Here we collect the band gaps of 9 crystals that contain germanium. The values come from calculations with PBEsol, run in SIESTA. The crystal structures had been relaxed with PBE before these calculations. The mean atomic mass is set by the formula of each crystal. The calculations do not affect it.

```json
[
  {"crystal": "Ge2SnPb2C (P3m1)", "band gap (eV)": 0.0, "mean atomic mass (u)": 115.06},
  {"crystal": "Pd4SiGe (P-6m2)", "band gap (eV)": 0.0, "mean atomic mass (u)": 87.73},
  {"crystal": "SiGe7 (I-42m)", "band gap (eV)": 0.0, "mean atomic mass (u)": 67.06},
  {"crystal": "Hf3Ge3N8 (P-6)", "band gap (eV)": 1.3, "mean atomic mass (u)": 61.82},
  {"crystal": "HfNbGeO6 (Imm2)", "band gap (eV)": 0.0, "mean atomic mass (u)": 48.89},
  {"crystal": "ZrHfSiGeO8 (I-4m2)", "band gap (eV)": 4.5, "mean atomic mass (u)": 41.54},
  {"crystal": "Si4GeSnN8 (Pm)", "band gap (eV)": 2.7, "mean atomic mass (u)": 29.70},
  {"crystal": "Si6GeC7 (R3m)", "band gap (eV)": 1.6, "mean atomic mass (u)": 23.23},
  {"crystal": "GeC7 (P-43m)", "band gap (eV)": 2.4, "mean atomic mass (u)": 19.59}
]
```

The band gap and the mean atomic mass tend to move in opposite directions. A larger band gap usually goes with a lower mean atomic mass. An exception is ZrHfSiGeO8. Its band gap of 4.5 eV is larger than the 1.6 eV of Si6GeC7. Its mean atomic mass of 41.54 u is higher than the 23.23 u of Si6GeC7.